**Table of formation energy, lattice parameter c and mean nearest-neighbour distance: crystals of space group C2 that contain selenium**

The table gives formation energy, lattice parameter c and mean nearest-neighbour distance for 6 crystals of space group C2 that contain selenium, calculated with vdW-DF-C09 in SIESTA 5.4.2.

```
crystal     formation energy (eV/atom)  c (Å)  mean nearest-neighbour distance (Å)
TiNiP2Se6                      -0.3228  6.822                                 2.29
Al2Cu2SeS3                     -0.8837  5.365                                 2.30
Ga2Cu2SeS3                     -0.6541  5.404                                 2.30
NiGeP2Se6                      -0.0999  6.823                                 2.34
In2Cu2SeS3                     -0.5566  5.585                                 2.36
NiSnP2Se6                      -0.1271  6.825                                 2.36
```

The lattice parameter c ranges from 5.365 Å for Al2Cu2SeS3 to 6.825 Å for NiSnP2Se6. As a rule, though with exceptions, a crystal with a higher formation energy here also has a larger lattice parameter c.

NiGeP2Se6 and NiSnP2Se6 are an exception. The formation energy of NiGeP2Se6, -0.0999 eV/atom, exceeds that of NiSnP2Se6, -0.1271 eV/atom, yet the lattice parameter c of NiGeP2Se6 is smaller: 6.823 Å against 6.825 Å. Among the crystals, the 3 that contain sulfur average 5.451 Å in lattice parameter c. The others average 6.823 Å.